Elastic constant C44, formation energy and Poisson's ratio for a set of crystals that contain niobium

Listed below are the elastic constant C44, formation energy and Poisson's ratio of 9 crystals that contain niobium. All values were obtained from PET-OMat-S calculations in UPET 0.3.1.

| crystal | C44 (GPa) | formation energy (eV/atom) | Poisson's ratio |
|---|---|---|---|
| Ta2Nb3 (R-3m) | 29.93 | -0.002 | 0.444 |
| YNbPd (I4mm) | 43.84 | -0.198 | 0.327 |
| Ta2NbSiC2 (I4mm) | 52.18 | -0.322 | 0.312 |
| TaNbCN (P4/mmm) | 95.16 | -0.771 | 0.309 |
| NbAlRu2 (Heusler) | 110.23 | -0.619 | 0.284 |
| NbAlCoNi (P4mm) | 113.55 | -0.397 | 0.299 |
| HfNb2CN2 (P3m1) | 171.82 | -1.049 | 0.288 |
| NbP (WC type) | 174.10 | -0.990 | 0.239 |
| Ta2NbN3 (P-6) | 188.42 | -1.145 | 0.255 |

In general, the elastic constant C44 is lower where the formation energy is higher. One deviation concerns NbAlCoNi and TaNbCN: with -0.397 eV/atom against -0.771 eV/atom, NbAlCoNi has the higher formation energy, yet its elastic constant C44, 113.55 GPa, is higher than the 95.16 GPa of TaNbCN. A mean formation energy of -0.988 eV/atom is found for the 3 crystals that contain nitrogen, and one of -0.421 eV/atom for the rest. Among the listed crystals, the formation energy is highest for Ta2Nb3 (-0.002 eV/atom) and lowest for Ta2NbN3 (-1.145 eV/atom).